Fermi velocities across crystals of three elements

For 13 crystals of three elements, the Fermi velocities below were calculated with AM05 in Elk. Structure relaxation was done separately, with r2SCAN. Mean atomic masses are taken from the formula and were not calculated.

```
crystal                mean atomic mass (u)  mean Fermi velocity (×10⁵ m/s)
SrCuO2 (P4/mmm)                        45.8                            6.60
Mg2CuGe (F-43m)                        46.2                            9.10
MnAlCo2 (Heusler)                      49.9                            1.49
MnAlCu2 (Heusler)                      52.3                            7.35
Nb2CN (P4/mmm)                         53.0                            7.82
CoRuSi2 (P4/mmm)                       54.0                            3.87
LiPtSi (half-Heusler)                  76.7                            8.31
IrRuSi2 (P4/mmm)                       87.4                            3.55
ZnPtSi (half-Heusler)                  96.2                           10.11
TiTaRu2 (P4/mmm)                      107.7                            3.16
CdPtSi (half-Heusler)                 111.9                            9.57
CoAuSn2 (P-3m1)                       123.3                            5.90
HgPtSi (half-Heusler)                 141.3                            8.32
```

The Fermi velocity ranges from 1.49 ×10⁵ m/s for MnAlCo2 to 10.11 ×10⁵ m/s for ZnPtSi. Fermi velocity and mean atomic mass show no clear relation in this table.